Using VASP with PBEsol, I calculated the effective hole mass and Young's modulus of 15 crystals of space group I-4m2, as listed below.

```
crystal      hole mass (mₑ)  Young's modulus (GPa)
Ga2BP3                 0.23                    168
Al2Ga2B3As7            0.19                    144
Zn3Te2S                0.21                     69
Al8Sb4AsP3             0.22                     89
AlB2PN2                0.37                    397
Al2GaAsP2              0.26                    115
TiSi2SnO8              1.93                    254
Al5As2P3               0.32                    110
Zn4CdSe3S2             0.26                     71
BaSrCu4O4              1.34                     67
Zn3Se2S                0.27                     79
MgCd2Te2S              0.27                     37
AlGa2SbP2              0.16                    103
Y2AsPO8                3.46                    157
Al2InSbAs2             0.13                     79
```

The lowest Young's modulus belonged to MgCd2Te2S (37 GPa) and the highest Young's modulus to AlB2PN2 (397 GPa). There was no clear trend between the effective hole mass and the Young's modulus in this set. The 3 crystals that contain boron had a mean Young's modulus of 236 GPa, against 102 GPa for the rest.